This table covers 6 films that contain indium. Listed are band gap and ionisation energy, calculated at the RPBE+D3(BJ) level with PySCF 2.15.1. Structural relaxation was done separately, with PBEsol, before these runs.

```
crystal         crystal structure                    film  band gap (eV)  ionisation energy (eV)
In2SbAs(110)                    –  9 Å, Sb at the surface           0.73                   4.386
In2AsN(110)                     –   9 Å, N at the surface           0.18                   4.716
InAs(110)                       –  9 Å, As at the surface           0.95                   4.849
AlInAs2(11-20)                R3m                  12.5 Å           1.13                   4.933
In2AsP(110)                     –   9 Å, P at the surface           0.99                   5.162
Al3In2P5(100)                Imm2                   4.0 Å           2.21                   5.811
```

- In most pairs of crystals, the one with the larger band gap also has the higher ionisation energy.
- In2SbAs(110) and In2AsN(110) do not fit this pattern. Band gap is larger for In2SbAs(110) (0.73 eV against 0.18 eV), while its ionisation energy is lower (4.386 eV against 4.716 eV).
- Of all entries, Al3In2P5(100) shows the highest ionisation energy and In2SbAs(110) the lowest: 5.811 eV against 4.386 eV.